Computed degree of spin polarisation near the Fermi level, density of states near the Fermi level and maximum atomic spin moment for crystals of four elements

Calculations with revPBE in VASP gave the degree of spin polarisation near the Fermi level, density of states near the Fermi level and maximum atomic spin moment of 6 crystals of four elements, which are collected in the table below. These calculations were based on structures that had earlier been relaxed with PBEsol.

| crystal | degree of spin polarisation (%) | DOS within 0.2 eV of the Fermi level (states/eV per atom) | max. spin moment of an atom (μB) |
|---|---|---|---|
| MnInNiIr (F-43m) | 25 | 0.60 | 3.6 |
| VGaGeC (P3m1) | 10 | 0.62 | 1.8 |
| SrCoAsO2 (P4/mmm) | 47 | 1.01 | 1.4 |
| SrCoCO2 (P4/mmm) | 43 | 0.65 | 0.7 |
| Tl2NiSnTe4 (I-42m) | 24 | 0.80 | 0.5 |
| Ta2Cr3CN4 (Amm2) | 2 | 0.43 | 0.4 |

The table showed a tendency for the density of states near the Fermi level to be higher in crystals where the degree of spin polarisation near the Fermi level was higher. Compared with VGaGeC, MnInNiIr had a higher degree of spin polarisation near the Fermi level, 25 % against 10 %, and yet a lower density of states near the Fermi level, 0.60 states/eV per atom against 0.62 states/eV per atom, contrary to the tendency. No crystal in the table exceeded SrCoAsO2 in degree of spin polarisation near the Fermi level (47 %), and none fell below Ta2Cr3CN4 (2 %).